Films that contain selenium: electron affinity, ionisation energy and band gap

For 10 films that contain selenium, the table gives the electron affinity, ionisation energy and band gap as calculated with HSE06+D3(BJ) in VASP. Before these calculations, the structures had been relaxed with another method, PBEsol.

```
crystal           crystal structure                     film  electron affinity (eV)  ionisation energy (eV)  band gap (eV)
Bi2SeO2(101)                 I4/mmm                   11.1 Å                    2.96                   5.051          2.088
CdHgTeSe(11-20)                 R3m                    4.5 Å                    3.55                   5.802          2.251
GaCuSe2(110)                  I-42d                    7.9 Å                    3.65                   5.833          2.185
Ag8SeO3(111)                      –  11 Å, Se at the surface                    4.10                   5.858          1.754
GaInSeS(100)                 Pmn2_1                    3.9 Å                    4.18                   6.020          1.841
ZnSe(10-10)                wurtzite                   10.3 Å                    3.40                   6.250          2.846
Cd2HgSeS2(11-20)               P3m1                    8.4 Å                    4.18                   6.324          2.145
ZnCd4Se2S3(100)                Imm2                    4.1 Å                    3.39                   6.520          3.126
Mg4TeSe3(010)                    Cm                    8.6 Å                    3.15                   6.697          3.551
MgZn3SeS3(010)                   Cm                    9.7 Å                    3.04                   6.775          3.731
```

The band gap ranges from 1.754 eV for Ag8SeO3(111) to 3.731 eV for MgZn3SeS3(010). On the whole, the band gap is larger where the ionisation energy is higher. Compare GaInSeS(100) with CdHgTeSe(11-20). The ionisation energy of GaInSeS(100) is higher (6.020 eV against 5.802 eV), while its band gap is smaller (1.841 eV against 2.251 eV). Splitting the table, the 3 crystals that contain zinc give a mean band gap of 3.234 eV and the remaining ones 2.259 eV.